We calculated the degree of spin polarisation near the Fermi level, density and mean nearest-neighbour distance for 10 crystals of space group P4/mmm using PBEsol in VASP, and the results are gathered in the table. Keep in mind that the mean atomic mass is simply worked out from the formula and is not an output of the calculations.

```
crystal     degree of spin polarisation (%)  density (g/cm³)  mean atomic mass (u)  mean nearest-neighbour distance (Å)
Nb4Co4NiRu                               12             9.42                 76.71                               2.5838
Zn2CrFe                                  32             7.76                 59.65                               2.5400
Al4CoNiIr2                               17            10.04                 76.25                               2.5309
AlRuBi2O6                                 4             9.37                 64.20                               2.0522
V2FeRu                                   45             8.71                 64.70                               2.4981
Fe5CoCuPt                                45            10.56                 74.60                               2.5011
InCo6BiN2                                57            10.29                 70.54                               2.0753
LiGdAg2                                  10             7.64                 94.98                               2.9947
Fe5Co3Pd2                                65             9.34                 66.89                               2.4816
CoMo3                                    15            10.15                 86.70                               2.6431
```

- At 2.9947 Å, LiGdAg2 tops the table in mean nearest-neighbour distance, while AlRuBi2O6 sits at the bottom with 2.0522 Å.
- By and large, the mean atomic mass and the mean nearest-neighbour distance rise together here: where the mean atomic mass is higher, the mean nearest-neighbour distance is usually larger too.
- The trend does not hold for InCo6BiN2 compared with Zn2CrFe. Although InCo6BiN2 has the higher mean atomic mass, 70.54 u against 59.65 u, its mean nearest-neighbour distance of 2.0753 Å is smaller than the 2.5400 Å of Zn2CrFe.
- A similar mean atomic mass does not guarantee a similar mean nearest-neighbour distance. Compare AlRuBi2O6 (64.20 u, 2.0522 Å) with V2FeRu (64.70 u, 2.4981 Å).